Calculated values of volume per atom, density and effective electron mass for 11 crystals that contain germanium are collected in the table. The calculations used PBE in VASP 6.6.1.

```
crystal      structure  volume per atom (Å³)  density (g/cm³)  electron mass (mₑ)
Hf2SiGeO8          I-4                  10.3            7.895               1.213
GeSnO4            P2/c                  10.9            6.484               0.171
GeSn3O8           C2/m                  11.9            6.494               0.163
Ge2SnN4          I-42d                  12.8            5.938               0.123
Zr2Si3GeN8          Pm                  13.0            4.131               0.597
In2Ge2O7          C2/m                  13.5            5.448               0.225
HfIn2GeO7           Cm                  14.5            6.154               0.370
GeO2          P6_3/mmc                  21.3            2.719               0.314
Si2GePbO8         P3m1                  21.6            2.969               0.607
Ge3SnO8           P3m1                  23.2            2.776               0.298
Sc2GeTe2Se2      I-4m2                  26.9            5.081               0.488
```

The effective electron mass is largest for Hf2SiGeO8 (1.213 mₑ) and smallest for Ge2SnN4 (0.123 mₑ). The effective electron mass does not follow the volume per atom in any clear way across these crystals. A mean effective electron mass of 0.806 mₑ belongs to the 3 crystals that contain silicon. For the remaining crystals it is 0.269 mₑ. The volume per atom hardly separates Ge2SnN4 (12.8 Å³) from Zr2Si3GeN8 (13.0 Å³). Their effective electron mass, however, does: 0.123 mₑ for Ge2SnN4 and 0.597 mₑ for Zr2Si3GeN8. These calculations say nothing about whether each crystal can be made, and a few exist only on paper.